## Calculated lattice parameter a, density and band gap for crystals of space group P2/m that contain oxygen

Calculations with r2SCAN in GPAW 26.7.0 supplied the lattice parameter a, density and band gap shown for the 11 crystals of space group P2/m that contain oxygen in this table. Unlike the other columns, the mean atomic mass comes from the formula alone and not from the calculations.

```
crystal     a (Å)  density (g/cm³)  band gap (eV)  mean atomic mass (u)
Ir3WO8     4.5581            11.39           0.00                  74.0
TlCu7O4    4.3158             6.83           0.52                  59.4
Cu7AuO4    4.3090             7.22           0.57                  58.8
Co2CuPtO4  4.8852             9.10           0.00                  55.1
LaYCu2O4   6.0694             5.21           2.60                  52.4
Cu7AgO4    4.3290             6.33           0.74                  51.4
Ru3WO8     4.5707             7.98           0.00                  51.3
TiCu3O4    5.4537             5.45           0.41                  37.8
NbVO5      5.0798             3.51           1.44                  32.0
SiGe3O8    4.3566             5.77           3.02                  31.2
Mg6ZnCdO8  5.2532             4.74           3.45                  28.2
```

The density and the band gap largely move against each other, and a smaller band gap is found mostly among the crystals whose density is higher. Compare Cu7AuO4 with TiCu3O4. The former has the higher density, 7.22 g/cm³ against 5.45 g/cm³, but its band gap is larger, 0.57 eV against 0.41 eV.